The elastic constant C44 and density shown here for 16 crystals that contain cobalt come from EAM calculations run in LAMMPS 22 Jul 2025.

| crystal | C44 (GPa) | density (g/cm³) |
|---|---|---|
| Co2Cu2Ag (R-3m) | 28.8 | 9.067 |
| CoCu2Ag2 (R3m) | 32.7 | 9.403 |
| Al2CoAg (R3m) | 37.4 | 5.979 |
| Al2Co2Cu (R-3m) | 38.4 | 5.896 |
| Al2Co5Pt (R-3m) | 46.5 | 9.192 |
| CoNi2Cu (R-3m) | 64.1 | 8.909 |
| Fe2Co3Au3 (P-4m2) | 68.9 | 13.626 |
| ZrCo2 (cubic Laves) | 76.3 | 8.340 |
| Ta8Co (I4/mmm) | 85.7 | 16.078 |
| CoPd3 (Cu3Au type) | 89.6 | 11.246 |
| FeCo4Pt3 (I4/mmm) | 93.2 | 14.812 |
| Co3Pd2 (I4/mmm) | 94.5 | 10.170 |
| CoCu (I4_1/amd) | 97.4 | 8.903 |
| FeCo3Pt4 (P-4m2) | 98.2 | 16.341 |
| Co2NiCu (I4/mmm) | 105.3 | 8.877 |
| Fe8Co7Pd (P4/mmm) | 122.4 | 8.653 |

The highest elastic constant C44 in the table belongs to Fe8Co7Pd, at 122.4 GPa, and the lowest elastic constant C44 belongs to Co2Cu2Ag, at 28.8 GPa. Knowing the density of a crystal here doesn't tell you much about its elastic constant C44. On average, the elastic constant C44 is 33.0 GPa for the 3 crystals that contain silver and 83.1 GPa for the rest.